Using SevenNet at the SevenNet-l3i5 level, we have calculated the maximum shift of a host atom and defect formation energy of 10 point defects in crystals that contain lanthanum. The results are collected in the table below.

| crystal | crystal structure | defect | max. shift of a host atom (Å) | defect formation energy (eV) |
|---|---|---|---|---|
| LaGa6Pd | P4/mmm | Pd-on-Ga antisite (next to 3 Ga and 2 Pd), cell of 32 atoms | 0.23 | -0.581 |
| LaGa3Pd2 | P6/mmm | Pd-on-Ga antisite, cell of 36 atoms | 0.14 | -0.257 |
| LaTaO4 | C2/c | Li interstitial, cell of 25 atoms | 0.21 | 0.787 |
| LaPb3 | P4/mmm | La interstitial, +1% biaxial strain in the (001) plane, cell of 33 atoms | 0.57 | 0.893 |
| LaBi2ClO4 | P4/mmm | Cl interstitial, cell of 33 atoms | 0.14 | 1.581 |
| LaSi | Pnma | Si vacancy, cell of 31 atoms | 0.11 | 1.892 |
| LaB6 | Pm-3m | H interstitial, cell of 29 atoms | 0.09 | 1.956 |
| La2Al2I | P6_3/mmc | La-on-Al antisite, cell of 30 atoms | 0.65 | 2.077 |
| LaLuY2O6 | P3m1 | Lu interstitial, cell of 31 atoms | 0.40 | 3.313 |
| LaAlO3 | R-3c | Al vacancy, cell of 39 atoms | 0.16 | 11.229 |

The defect formation energy and the maximum shift of a host atom do not appear to be related in any systematic way here.

All defects are treated as neutral, and their energies refer to atoms exchanged with the pure elements.